The table lists minimum direct gap, ionisation energy and electron affinity for 6 films with (100) faces that contain phosphorus, calculated at the PBE+D3(BJ) level with CP2K. The underlying crystal structures were obtained by relaxation with PBEsol.

```
crystal          crystal structure   film  minimum direct gap (eV)  ionisation energy (eV)  electron affinity (eV)
Ga3In2As4P(100)              I-4m2  8.2 Å                     1.08                     4.9                    3.91
In5As2P3(100)                I-4m2  6.3 Å                     0.99                     5.1                    4.63
AlGa2P3(100)                 I-4m2  7.7 Å                     1.82                     5.5                    4.27
AlGa4AsP4(100)                Imm2  3.9 Å                     1.78                     5.6                    3.83
AlGa4P5(100)                 I-4m2  3.9 Å                     2.04                     5.7                    3.75
Al3AsP2(100)                  Imm2  3.9 Å                     2.36                     6.1                    3.91
```

Extremes of minimum direct gap: Al3AsP2(100) at 2.36 eV and In5As2P3(100) at 0.99 eV. A larger minimum direct gap tends to go with a higher ionisation energy. One departure: Ga3In2As4P(100) exceeds In5As2P3(100) in minimum direct gap (1.08 eV against 0.99 eV), while its ionisation energy of 4.9 eV is lower than the 5.1 eV of In5As2P3(100).